We consider 9 crystals of space group C2/c. Their formation energy and band gap were calculated at the PBE level with VASP 6.6.1 and are listed in the table. With PBE, calculated band gaps usually fall below the measured values.

```
crystal   formation energy (eV/atom)  band gap (eV)
SiO2                           -2.81           5.59
GeO2                           -1.59           3.38
Li2PbO3                        -1.45           1.04
Si5C3                           0.14           0.42
LiAuS2                         -0.44           0.36
AuSbS3                          0.00           0.00
SiC                             0.44           0.00
In2AuSn2                       -0.10           0.00
ZrTa2C3                        -0.76           0.00
```

Taking only the 3 crystals that contain oxygen, the mean band gap comes to 3.34 eV. Over all other entries it is 0.13 eV. In general, the band gap is smaller where the formation energy is higher, with some exceptions. Si5C3 runs against this trend. Its formation energy is higher than that of ZrTa2C3 (0.14 eV/atom against -0.76 eV/atom), yet its band gap is larger (0.42 eV against 0.00 eV).